### Films that contain palladium: work function and density of states near the Fermi level

For 10 films that contain palladium, the work function and density of states near the Fermi level were computed at the rev-vdW-DF2 level with CP2K 2026.2. The results are collected in the table. All crystal structures had first been relaxed with PBEsol before the values were calculated.

| crystal | crystal structure | film | work function (eV) | DOS within 0.2 eV of the Fermi level (states/eV per atom) |
|---|---|---|---|---|
| LuPd3(111) | Cu3Au type | 9.3 Å | 4.348 | 0.5 |
| BaPdAs(11-20) | – | 9 Å, Pd at the surface | 3.384 | 0.7 |
| Ti2ZnPd(110) | P4/mmm | 9.0 Å | 4.751 | 1.5 |
| PdPtSi2(010) | P2_1/m | 3.6 Å | 5.000 | 0.6 |
| PdSi(010) | Pnma | 3.5 Å | 4.681 | 0.5 |
| PdSb2(001) | Pa-3 | 9.7 Å | 4.436 | 0.4 |
| PdPtW(100) | Imm2 | 5.5 Å | 5.170 | 0.5 |
| NiPdSi4(11-20) | R-3m | 3.9 Å | 4.497 | 0.4 |
| Ba2PdPtAs2(11-20) | – | 9 Å, Pt at the surface | 3.507 | 0.8 |
| ZnPdRuPb(110) | P4mm | 6.8 Å | 4.568 | 0.7 |

Within this set of crystals, the density of states near the Fermi level shows no evident dependence on the work function.